Calculated values for films with (001) faces that contain oxygen, surface energy and mean nearest-neighbour distance

Using SevenNet-l3i5 in SevenNet, we computed the surface energy and mean nearest-neighbour distance of 8 films with (001) faces that contain oxygen. The table summarizes what came out.

```json
[
  {"crystal": "RhO2(001)", "crystal structure": "rutile", "film": "7.8 Å", "surface energy (J/m²)": 1.615, "mean nearest-neighbour distance (Å)": 1.900},
  {"crystal": "TaGaO4(001)", "crystal structure": "P2/c", "film": "9.9 Å", "surface energy (J/m²)": 1.267, "mean nearest-neighbour distance (Å)": 1.913},
  {"crystal": "LiGaO2(001)", "crystal structure": "I4_1/amd", "film": "8.5 Å", "surface energy (J/m²)": 0.992, "mean nearest-neighbour distance (Å)": 1.989},
  {"crystal": "TiO2(001)", "crystal structure": "I4_1/amd", "film": "4.9 Å", "surface energy (J/m²)": 0.977, "mean nearest-neighbour distance (Å)": 1.934},
  {"crystal": "Ga2Ge2O7(001)", "crystal structure": "C2/c", "film": "9.3 Å", "surface energy (J/m²)": 0.841, "mean nearest-neighbour distance (Å)": 1.774},
  {"crystal": "YNbO4(001)", "crystal structure": "P2/c", "film": "8.0 Å", "surface energy (J/m²)": 0.785, "mean nearest-neighbour distance (Å)": 1.964},
  {"crystal": "Sr2TiO4(001)", "crystal structure": "I4/mmm", "film": "18.8 Å", "surface energy (J/m²)": 0.647, "mean nearest-neighbour distance (Å)": 2.140},
  {"crystal": "CdO(001)", "crystal structure": "rock salt", "film": "11.9 Å", "surface energy (J/m²)": 0.522, "mean nearest-neighbour distance (Å)": 2.373}
]
```

The highest surface energy in the table belongs to RhO2(001), and the lowest surface energy belongs to CdO(001). Sorting by surface energy and by mean nearest-neighbour distance gives broadly opposite orders, since crystals with a higher surface energy tend to have a smaller mean nearest-neighbour distance. TaGaO4(001) and Ga2Ge2O7(001) go against this tendency. The surface energy of TaGaO4(001) (1.267 J/m²) is higher than that of Ga2Ge2O7(001) (0.841 J/m²), yet its mean nearest-neighbour distance (1.913 Å) is larger than the mean nearest-neighbour distance of Ga2Ge2O7(001) (1.774 Å).